We calculated the ionisation energy, electron affinity and minimum direct gap of 10 films with (10-10) faces with LDA, using VASP, and collected the results in this table. These calculations start from structures that were relaxed with PBEsol beforehand.

| crystal | crystal structure | film | ionisation energy (eV) | electron affinity (eV) | minimum direct gap (eV) |
|---|---|---|---|---|---|
| CdO(10-10) | wurtzite | 15.7 Å | 6.00 | 5.84 | 0.15 |
| ZnSe(10-10) | wurtzite | 3.5 Å | 5.92 | 3.73 | 2.19 |
| MgO(10-10) | wurtzite | 5.7 Å | 5.90 | 2.98 | 3.03 |
| HgSe(10-10) | P3_121 | 13.5 Å | 5.84 | 5.00 | 0.92 |
| Zn2SeS(10-10) | P6_3mc | 16.8 Å | 5.73 | 4.31 | 1.42 |
| BP(10-10) | wurtzite | 5.5 Å | 5.62 | 4.76 | 1.63 |
| ScAuO2(10-10) | P6_3/mmc | 13.9 Å | 5.46 | 3.59 | 2.01 |
| PbSnS2(10-10) | R-3m | 7.1 Å | 5.17 | 4.49 | 0.80 |
| Sn3Te2Se(10-10) | P-3m1 | 7.6 Å | 5.03 | 4.65 | 0.53 |
| Ge(10-10) | P6_3/mmc | 10.4 Å, H-capped | 4.41 | 3.80 | 0.61 |

On the whole, a larger electron affinity goes along with a smaller minimum direct gap in this table. Not every pair fits. The electron affinity of BP(10-10) is larger than that of Ge(10-10) (4.76 eV against 3.80 eV), and still the minimum direct gap of BP(10-10) is larger (1.63 eV against 0.61 eV). Among these, CdO(10-10) has the largest electron affinity (5.84 eV) and MgO(10-10) has the smallest electron affinity (2.98 eV).